The minimum optical phonon frequency, formation energy and maximum zone-centre phonon frequency without LO shift of 8 crystals that contain hafnium were computed at the PBEsol level with VASP 6.6.1. The table below collects the results.

| crystal | structure | min. optical phonon at Γ (cm⁻¹) | formation energy (eV/atom) | max. phonon at Γ, no LO shift (cm⁻¹) |
|---|---|---|---|---|
| HfTiO4 | P4/mmm | -305.9 | -3.234 | 702.18 |
| HfTiGe2O6 | I4mm | -188.9 | -2.334 | 850.75 |
| HfSnSe4 | I-4 | 39.9 | -0.568 | 236.12 |
| Hf2AlC | P6_3/mmc | 52.8 | -0.748 | 617.81 |
| HfSiGe2O8 | Cmmm | 61.1 | -2.420 | 853.28 |
| HfCo3 | Cu3Au type | 129.4 | -0.247 | 247.23 |
| HfWN2 | P-3m1 | 135.7 | -0.990 | 577.32 |
| HfPd2 | I4/mmm | 136.3 | -0.819 | 193.03 |

- A higher formation energy generally went together with a lower maximum zone-centre phonon frequency without LO shift.
- One exception was HfCo3: its formation energy was higher than that of HfPd2 (-0.247 eV/atom against -0.819 eV/atom), yet its maximum zone-centre phonon frequency without LO shift was higher (247.23 cm⁻¹ against 193.03 cm⁻¹).
- At -0.247 eV/atom, HfCo3 showed the highest formation energy of the table. HfTiO4 showed the lowest formation energy, at -3.234 eV/atom.
- The 3 crystals that contain oxygen had a mean formation energy of -2.663 eV/atom, the others one of -0.674 eV/atom.

For the phonon frequencies below, imaginary modes were recorded with a negative sign. The presence of such a mode showed that the structure did not correspond to a stable form.